Calculations with SevenNet-l3i5+D3(BJ) in SevenNet 0.13.0 gave the defect formation energy and maximum shift of a host atom shown here. The table contains 11 point defects in crystals that contain zirconium.

```
crystal,crystal structure,defect,defect formation energy (eV),max. shift of a host atom (Å)
ZrHfSe3S,P3m1,"Se-on-S antisite, cell of 24 atoms",0.498,0.05
ZrSiO4,I4_1/a,"Si-on-Zr antisite, cell of 24 atoms",5.819,0.38
ZrHf2TiO8,P-42m,"Ti interstitial, cell of 25 atoms",2.006,0.15
ZrSnS4,P-3m1,"S-on-Sn antisite, cell of 24 atoms",3.512,0.11
ZrHfTiGeO8,I-4,"F interstitial, cell of 25 atoms",0.808,0.62
Zr3HfO8,I-42m,"Zr interstitial, cell of 25 atoms",3.297,0.39
ZrHf2GeO8,I-42m,"F interstitial, cell of 25 atoms",0.763,0.39
Zr2N2O,P2_1/m,"Zr vacancy (4-fold site), cell of 39 atoms",10.493,0.30
ZrO2,P2_1/c,"Zr vacancy, cell of 23 atoms",16.187,0.55
ZrSeS,P3m1,"F interstitial, cell of 28 atoms",-2.074,0.80
ZrTiPb2O6,Cm,"Pb vacancy (site 1 of 2), cell of 29 atoms",4.039,0.44
```

The F interstitial in ZrSeS has the largest maximum shift of a host atom, with 0.80 Å. The Se-on-S antisite in ZrHfSe3S has the smallest, with 0.05 Å. No clear link between the maximum shift of a host atom and the defect formation energy appears in these data. The defects carry no charge. Atoms are exchanged with the pure elements in the energy calculation.